In this experiment 9 films with (11-20) faces were calculated with r2SCAN+D3(BJ) in the unnamed plane-wave code, and their electron affinity, ionisation energy and band gap are set out below. Before these calculations, all structures were relaxed with r2SCAN.

```
crystal             crystal structure    film  electron affinity (eV)  ionisation energy (eV)  band gap (eV)
CdSnO3(11-20)                     R-3   8.2 Å                    5.36                    7.07          1.706
LuGaO3(11-20)                     R3c   5.4 Å                    3.35                    6.59          3.235
Zn2Cd3Se2S3(11-20)                R3m   4.0 Å                    3.56                    6.18          2.617
ZnCdSeS(11-20)                    R3m  10.0 Å                    4.01                    5.99          1.976
Zn5Te4Se(11-20)                   R3m   4.2 Å                    2.81                    5.69          2.880
ZnCdTe2(11-20)                   P3m1   8.8 Å                    3.39                    5.64          2.249
In3AsP2(11-20)                   P3m1   4.3 Å                    3.49                    5.51          2.019
In5P3N2(11-20)                    R3m   7.8 Å                    4.50                    5.38          0.883
ScGa3C3(11-20)                  P-6m2   8.6 Å                    3.45                    4.01          0.555
```

The largest band gap belongs to LuGaO3(11-20) (3.235 eV) and the smallest to ScGa3C3(11-20) (0.555 eV). On the whole, the electron affinity is smaller where the band gap is larger. ZnCdSeS(11-20) and ScGa3C3(11-20) do not fit the pattern. With 1.976 eV, ZnCdSeS(11-20) has a larger band gap than ScGa3C3(11-20) with 0.555 eV, yet the electron affinity of ZnCdSeS(11-20) (4.01 eV) is larger than that of ScGa3C3(11-20) (3.45 eV). Averaged over the 4 crystals that contain zinc, the band gap is 2.430 eV, against 1.680 eV for the others.